For 11 crystals that contain phosphorus, we calculated the mean nearest-neighbour distance and band gap with SCAN, using GPAW, and collect the results here.

| crystal | structure | mean nearest-neighbour distance (Å) | band gap (eV) |
|---|---|---|---|
| TaP | WC type | 2.522 | 0.0 |
| ScP | P6_3/mmc | 2.660 | 0.0 |
| FeMoP2 | P-3m1 | 2.300 | 0.0 |
| InB3P4 | P-43m | 2.096 | 0.2 |
| GaBAsP | Pmm2 | 2.149 | 0.4 |
| GaAlP2 | P2/m | 2.301 | 0.9 |
| Ga2AsP | P3m1 | 2.396 | 1.2 |
| AlGaAsP | Pmm2 | 2.397 | 1.6 |
| LiZnP | half-Heusler | 2.465 | 1.6 |
| AlGa2InP4 | P-4m2 | 2.396 | 1.7 |
| Al3InP4 | P-43m | 2.395 | 2.1 |

Averaged over the 4 entries that contain aluminium, the band gap is 1.6 eV. For the rest it is 0.5 eV. Here the mean nearest-neighbour distance does not follow the band gap in any obvious way.

Some of these crystals exist only on paper, and calculations like these cannot tell which ones can be made.